### Films with (001) faces: density of states near the Fermi level and work function

Below are the density of states near the Fermi level and work function of 8 films with (001) faces. None of these values is measured: each was calculated with r2SCAN, using VASP 6.6.1. Before these calculations, all structures were relaxed using PBEsol.

| crystal | crystal structure | film | DOS within 0.2 eV of the Fermi level (states/eV per atom) | work function (eV) |
|---|---|---|---|---|
| HfN(001) | rock salt | 13.5 Å | 0.27 | 2.1 |
| TiN(001) | rock salt | 10.5 Å | 0.40 | 2.7 |
| TiTa2N3(001) | I4/mmm | 13.0 Å | 0.42 | 2.8 |
| CaSi(001) | Cmcm | 7.7 Å | 0.45 | 3.5 |
| TiSi(001) | Pnma | 7.4 Å | 0.94 | 4.1 |
| Ir(001) | fcc | 15.3 Å | 1.02 | 5.6 |
| Rh(001) | – | 9 Å, Rh at the surface | 1.44 | 5.1 |
| CsO2(001) | I4/mmm | 17.9 Å | 2.20 | 4.4 |

There is a general tendency for the density of states near the Fermi level to rise with the work function: a larger work function mostly goes with a higher density of states near the Fermi level. Ir(001) and CsO2(001) go against this tendency. The work function is larger for Ir(001) (5.6 eV) than for CsO2(001) (4.4 eV), whereas the density of states near the Fermi level of Ir(001), 1.02 states/eV per atom, is lower than that of CsO2(001), 2.20 states/eV per atom.

The density of states near the Fermi level ranges from 0.27 states/eV per atom for HfN(001) to 2.20 states/eV per atom for CsO2(001). Averaged over the 3 crystals that contain nitrogen, the density of states near the Fermi level is 0.36 states/eV per atom. The remaining crystals average 1.21 states/eV per atom.